## Crystals that contain vanadium and their Poisson's ratio and formation energy

The table below lists Poisson's ratio and formation energy for 10 crystals that contain vanadium. All values were calculated with PBEsol in VASP 6.6.1.

```
crystal              Poisson's ratio  formation energy (eV/atom)
VWSi (half-Heusler)             0.47                        0.56
ZrTaV4 (F-43m)                  0.45                       −0.01
Na3VSe4 (I-43m)                 0.43                       −0.87
TaV2 (cubic Laves)              0.41                       −0.11
V2WMo (Heusler)                 0.37                       −0.10
K2TaVO6 (Fm-3m)                 0.26                       −2.48
TiVN2 (P4/mmm)                  0.26                       −1.57
HfVN2 (P4/mmm)                  0.25                       −1.51
VAlO4 (Cmcm)                    0.24                       −2.69
Ti2VGe6 (C222)                  0.19                       −0.43
```

Crystals with a higher formation energy mostly have a higher Poisson's ratio as well. It is a tendency, not a strict rule. Ti2VGe6 is one case that doesn't fit. Its formation energy of −0.43 eV/atom is higher than the −2.48 eV/atom of K2TaVO6. Its Poisson's ratio of 0.19 is lower than the 0.26 of K2TaVO6.